## Computed band gap, effective electron mass and effective hole mass of crystals of three elements

The table lists band gap, effective electron mass and effective hole mass for 8 crystals of three elements, calculated at the LDA (VWN) level with FLEUR. The geometries were relaxed with LDA prior to these calculations.

```
crystal,band gap (eV),electron mass (mₑ),hole mass (mₑ)
AlIn3P4 (P-43m),1.20,0.11,0.222
MgZn2Se3 (P3m1),1.44,0.11,0.265
AlGa2N3 (P3m1),2.52,0.22,0.495
MgZnO2 (P4/mmm),1.79,0.25,0.733
AlGa3P4 (P-43m),1.43,0.31,0.243
BaHI (P4/nmm),2.24,0.45,0.658
TiSiO4 (Cmmm),1.03,0.83,1.739
NbAlO4 (Cmmm),1.41,0.85,1.572
```

A larger effective electron mass generally goes with a larger effective hole mass across these crystals. The tendency does not hold for AlGa3P4 and AlGa2N3. With a larger effective electron mass (0.31 mₑ against 0.22 mₑ), AlGa3P4 still has a smaller effective hole mass (0.243 mₑ against 0.495 mₑ). TiSiO4 has the largest effective hole mass in the table (1.739 mₑ), and AlIn3P4 has the smallest effective hole mass (0.222 mₑ).